Films that contain indium, surface energy, minimum direct gap and electron affinity

I calculated the surface energy, minimum direct gap and electron affinity of 10 films that contain indium with PBEsol, using the unnamed plane-wave code, and collected the results in the table below.

```
crystal,crystal structure,film,surface energy (J/m²),minimum direct gap (eV),electron affinity (eV)
AlInAs2(11-20),R3m,6.2 Å,0.68,0.5,4.812
GaIn3As4(010),Cm,6.3 Å,0.59,0.7,4.618
AlGaInAs3(10-10),P6_3mc,7.1 Å,0.54,0.9,4.041
AlIn2Cu3O6(100),C2/m,5.1 Å,1.34,1.1,4.446
Ga3In2Sb5(11-20),R3m,4.4 Å,0.40,1.3,3.848
AlIn2SbP2(100),Imm2,4.2 Å,0.53,1.4,3.756
In4AsP3(11-20),P3m1,8.4 Å,0.56,1.4,3.930
GaInO3(0001),R-3,4.7 Å,1.27,1.4,3.974
In5Sb2P3(100),Imm2,4.3 Å,0.45,1.5,3.710
Al2GaIn2P5(11-20),R3m,4.0 Å,0.65,2.1,3.774
```

I find the largest electron affinity for AlInAs2(11-20) (4.812 eV) and the smallest electron affinity for In5Sb2P3(100) (3.710 eV). Most crystals with a larger minimum direct gap come out with a smaller electron affinity. GaInO3(0001) has a larger minimum direct gap than Ga3In2Sb5(11-20) (1.4 eV against 1.3 eV), yet its electron affinity is larger (3.974 eV against 3.848 eV).